For 14 crystals that contain sulfur, the table gives the elastic constant C33 and shear modulus as obtained from PBEsol calculations carried out with the unnamed code.

| crystal | structure | C33 (GPa) | shear modulus (GPa) |
|---|---|---|---|
| Ga2CdS4 | I-4 | 58 | 23 |
| Hg2SeS | I-42d | 66 | 15 |
| TlBiS2 | P6_3/mmc | 69 | 22 |
| Mg6Se5S | P3m1 | 69 | 15 |
| Sn2TeS3 | R-3m | 81 | 20 |
| BeSO4 | I-4 | 92 | 33 |
| Zn6SeS5 | P-4m2 | 103 | 34 |
| Cu2ZnSnS4 | I-42m | 106 | 31 |
| AgBS2 | I-42d | 116 | 25 |
| La2HSeSF | P-6m2 | 119 | 50 |
| Zn3HgSeS3 | R3m | 120 | 27 |
| Zn2CdS3 | P6_3mc | 136 | 26 |
| Sn2SeS | P4/mmm | 148 | 32 |
| CuGePS | R3m | 178 | 41 |

On the whole, the elastic constant C33 is higher where the shear modulus is higher. Zn6SeS5 and Zn2CdS3 go against this trend. Zn6SeS5 has the higher shear modulus of the two (34 GPa against 26 GPa), yet its elastic constant C33, 103 GPa, is lower than that of Zn2CdS3, 136 GPa. Not all of these crystals are necessarily possible to make, and calculations like these do not settle the matter. Some of them exist only on paper.